## The density, maximum atomic spin moment and volume per atom of crystals that contain chromium

Calculations with LDA in VASP have given us the density, maximum atomic spin moment and volume per atom of 9 crystals that contain chromium, which are set out in the table below. We list the mean atomic mass only for reference, since it follows from the chemical formula and not from the calculations.

| crystal | structure | mean atomic mass (u) | density (g/cm³) | max. spin moment of an atom (μB) | volume per atom (Å³) |
|---|---|---|---|---|---|
| Hf2NbCr2N5 | R3m | 62 | 10.61 | 1.90 | 9.76 |
| HfTi2CrN4 | P2/m | 48 | 8.44 | 1.30 | 9.40 |
| Cr3Fe2 | C2/m | 54 | 8.42 | 1.45 | 10.56 |
| Sr2CrWO6 | P4/mmm | 51 | 7.27 | 2.19 | 11.59 |
| Ti2NbVCr2N6 | P-3m1 | 36 | 6.63 | 1.83 | 8.93 |
| Cr3SnO8 | C2/m | 34 | 5.72 | 1.96 | 9.75 |
| LiCrO2 | C2/m | 23 | 4.67 | 2.44 | 8.08 |
| NaCrO2 | R-3m | 27 | 4.56 | 2.78 | 9.74 |
| Cr2S3 | R-3 | 40 | 4.51 | 2.13 | 14.74 |

The table suggests that a larger maximum atomic spin moment goes, more often than not, with a lower density. This tendency does not hold everywhere. Hf2NbCr2N5 has a larger maximum atomic spin moment than Cr3Fe2 (1.90 μB against 1.45 μB), yet its density of 10.61 g/cm³ is higher than the 8.42 g/cm³ of Cr3Fe2. For the rest of the table the mean maximum atomic spin moment is 1.72 μB, whereas for the 4 crystals that contain oxygen it is 2.34 μB. Among these crystals, NaCrO2 has the largest maximum atomic spin moment, at 2.78 μB, while HfTi2CrN4 has the smallest, at 1.30 μB.